# Data brief: estimated Vickers hardness, lattice parameter c and elastic constant C13 of crystals of space group P31m

Using r2SCAN in the unnamed code, the estimated Vickers hardness, lattice parameter c and elastic constant C13 were calculated for 12 crystals of space group P31m, and the results are tabulated below.

| crystal | estimated Vickers hardness (GPa) | c (Å) | C13 (GPa) |
|---|---|---|---|
| GaIn5As6 | 5 | 7.00 | 30 |
| AlGa2In3As6 | 5 | 6.86 | 31 |
| GaIn5P6 | 6 | 6.76 | 36 |
| Al3Ga2InAs6 | 6 | 6.66 | 32 |
| AlGa2In3P6 | 6 | 6.62 | 38 |
| Al5InP6 | 7 | 6.43 | 43 |
| Al3Ga2InP6 | 7 | 6.42 | 40 |
| Si2GeSn | 8 | 6.72 | 26 |
| GaIn5N6 | 10 | 5.63 | 94 |
| AlIn5N6 | 10 | 5.60 | 95 |
| Al3Ga2InN6 | 16 | 5.19 | 101 |
| Al5GaN6 | 20 | 5.02 | 102 |

Where the elastic constant C13 is higher, the lattice parameter c is mostly smaller. AlGa2In3As6 and Si2GeSn run against this: AlGa2In3As6 has the higher elastic constant C13 (31 GPa against 26 GPa), yet its lattice parameter c is larger, 6.86 Å against 6.72 Å. Values of elastic constant C13 range from 26 GPa for Si2GeSn to 102 GPa for Al5GaN6. The mean elastic constant C13 is 98 GPa over the 4 crystals that contain nitrogen and 34 GPa over the remainder. These results say nothing about whether every crystal listed can be made, and some of them exist only on paper.